For 11 crystals of space group I4/mmm, the Fermi velocity and density of states near the Fermi level given here were obtained from PBE+SOC calculations carried out with GPAW 26.7.0. The crystal structures used here had been relaxed beforehand with PBEsol. The mean atomic mass needs no calculation of the crystal and is obtained from the formula alone.

| crystal | mean atomic mass (u) | mean Fermi velocity (×10⁵ m/s) | DOS within 0.2 eV of the Fermi level (states/eV per atom) |
|---|---|---|---|
| Al3Ag | 47.20 | 13.32 | 0.33 |
| Al3Cu | 36.12 | 12.73 | 0.34 |
| TaSi2 | 79.04 | 7.53 | 0.27 |
| Hf2Au | 184.65 | 4.74 | 0.38 |
| TiAl3 | 32.20 | 4.72 | 0.43 |
| Hf2Pd | 154.47 | 4.68 | 0.60 |
| Hf2Ag | 154.95 | 4.52 | 0.42 |
| WGe2 | 109.70 | 4.47 | 0.28 |
| Hf2Cu | 140.18 | 3.97 | 0.48 |
| PdIr2 | 163.62 | 3.83 | 1.22 |
| Ti2W | 93.19 | 2.58 | 1.66 |

The density of states near the Fermi level is highest for Ti2W, at 1.66 states/eV per atom, and lowest for TaSi2, at 0.27 states/eV per atom. In general, a higher Fermi velocity goes along with a lower density of states near the Fermi level in this set.

Hf2Au and WGe2 go against this: Hf2Au has the higher Fermi velocity of the two (4.74 ×10⁵ m/s against 4.47 ×10⁵ m/s), yet its density of states near the Fermi level is higher (0.38 states/eV per atom against 0.28 states/eV per atom). In the series Hf2Cu 0.48 states/eV per atom, Hf2Ag 0.42 states/eV per atom, Hf2Au 0.38 states/eV per atom, each step down the group brings a decrease in the density of states near the Fermi level.